The table lists 9 films that contain selenium with their band gap, mean nearest-neighbour distance and surface energy, all calculated with PBE+D3(BJ) in CP2K 2026.2.

```
crystal,crystal structure,film,band gap (eV),mean nearest-neighbour distance (Å),surface energy (J/m²)
RbLuSe2(11-20),R-3m,4.2 Å,2.454,2.8992,0.52
AlAgSeS(010),Cc,12.5 Å,1.801,2.3555,0.61
ZnCdSeS(11-20),R3m,8.1 Å,1.770,2.3879,0.53
Rb2Se(111),antifluorite,4.6 Å,1.591,3.5023,0.22
Ga2Se3(010),Cc,5.8 Å,1.436,2.3772,0.52
BiSb3Te4Se2(010),Cm,4.2 Å,1.226,2.7361,0.41
CdSe(10-10),wurtzite,14.9 Å,1.073,2.6304,0.41
Hg2TeSe(110),Pmc2_1,3.9 Å,0.978,2.6828,0.23
LaBiSe2O(100),P4/nmm,8.2 Å,0.686,2.5409,0.68
```

No crystal here has a surface energy above that of LaBiSe2O(100), which is 0.68 J/m², and none has one below that of Rb2Se(111), which is 0.22 J/m². As a tendency, the crystals with the higher surface energies are those with the smaller mean nearest-neighbour distances, with some exceptions. This does not hold for RbLuSe2(11-20) against CdSe(10-10). With 0.52 J/m² its surface energy is higher than the 0.41 J/m² of CdSe(10-10), but its mean nearest-neighbour distance is larger: 2.8992 Å compared with 2.6304 Å. The tendency also breaks for LaBiSe2O(100) and Ga2Se3(010). The surface energy is higher for LaBiSe2O(100) (0.68 J/m²) than for Ga2Se3(010) (0.52 J/m²), yet the mean nearest-neighbour distance is larger for LaBiSe2O(100) (2.5409 Å) than for Ga2Se3(010) (2.3772 Å).